Computed values of density and estimated Vickers hardness: crystals of space group Cm

This table contains calculated density and estimated Vickers hardness for 17 crystals of space group Cm. Method: PET-MAD-S 1.6. Program: UPET 0.3.1. The mean atomic mass is not a calculated result. It follows from the chemical formula.

<table>
<tr><th>crystal</th><th>density (g/cm³)</th><th>estimated Vickers hardness (GPa)</th><th>mean atomic mass (u)</th></tr>
<tr><td>Al6SbAs3P2</td><td>3.411</td><td>6.0</td><td>47.53</td></tr>
<tr><td>B8PN7</td><td>3.429</td><td>48.0</td><td>13.47</td></tr>
<tr><td>Al2InAsP2</td><td>3.693</td><td>5.8</td><td>50.94</td></tr>
<tr><td>Al4Sb2AsP</td><td>3.746</td><td>5.3</td><td>57.17</td></tr>
<tr><td>Ga5BP6</td><td>4.069</td><td>9.2</td><td>45.44</td></tr>
<tr><td>Al6Sb5As</td><td>4.126</td><td>4.4</td><td>70.47</td></tr>
<tr><td>Al2GaSb2P</td><td>4.244</td><td>5.2</td><td>66.36</td></tr>
<tr><td>Al2GaAsN2</td><td>4.535</td><td>12.0</td><td>37.77</td></tr>
<tr><td>Al3Ga2InPN5</td><td>4.668</td><td>13.0</td><td>36.35</td></tr>
<tr><td>Si4Ge5Sn2C</td><td>4.699</td><td>6.6</td><td>60.41</td></tr>
<tr><td>In2BAsP2</td><td>4.995</td><td>6.5</td><td>62.89</td></tr>
<tr><td>In2SbP</td><td>5.299</td><td>3.8</td><td>95.59</td></tr>
<tr><td>GaIn4Sb3P2</td><td>5.344</td><td>3.9</td><td>95.62</td></tr>
<tr><td>AlIn4Sb3As2</td><td>5.357</td><td>3.5</td><td>100.14</td></tr>
<tr><td>AlGaIn4Sb6</td><td>5.399</td><td>3.5</td><td>107.21</td></tr>
<tr><td>Ga6Sb5As</td><td>5.478</td><td>4.7</td><td>91.84</td></tr>
<tr><td>Ge3Sn5C2</td><td>6.100</td><td>4.5</td><td>83.55</td></tr>
</table>

The table shows a tendency for the estimated Vickers hardness to be lower in crystals whose mean atomic mass is higher. Against the trend, Si4Ge5Sn2C, although its mean atomic mass (60.41 u) is higher than that of Al6SbAs3P2 (47.53 u), has an estimated Vickers hardness of 6.6 GPa, which is higher than the 6.0 GPa of Al6SbAs3P2. Among the 3 crystals that contain nitrogen, the estimated Vickers hardness averages 24.3 GPa. The other crystals average 5.2 GPa.